The table lists mean nearest-neighbour distance and band gap for 12 sheets that contain selenium. All values are calculated with PBEsol in the unnamed plane-wave code.

```
crystal        mean nearest-neighbour distance (Å)  band gap (eV)
Ga3In3TeSe2S3                                2.507           1.94
Ga2In2TeSe3                                  2.572           1.52
Ga4TeSe2S                                    2.437           1.43
Al4TeSe2S                                    2.429           1.41
In4TeSe2S                                    2.623           1.29
ZrHf2SeS5                                    2.544           0.93
Sc6Te4Se4S                                   2.705           0.22
TaW2Se3S3                                    2.444           0.00
HfSnTe2SeS                                   2.684           0.00
Ni2TeSe                                      2.375           0.00
Ga3Hg3Te3Se2S                                2.545           0.00
NbW2Se3S3                                    2.442           0.00
```

Mean nearest-neighbour distance and band gap show no clear relation in this table. The mean nearest-neighbour distance of Ga4TeSe2S (2.437 Å) is close to that of NbW2Se3S3 (2.442 Å), while their band gap differs clearly, 1.43 eV against 0.00 eV.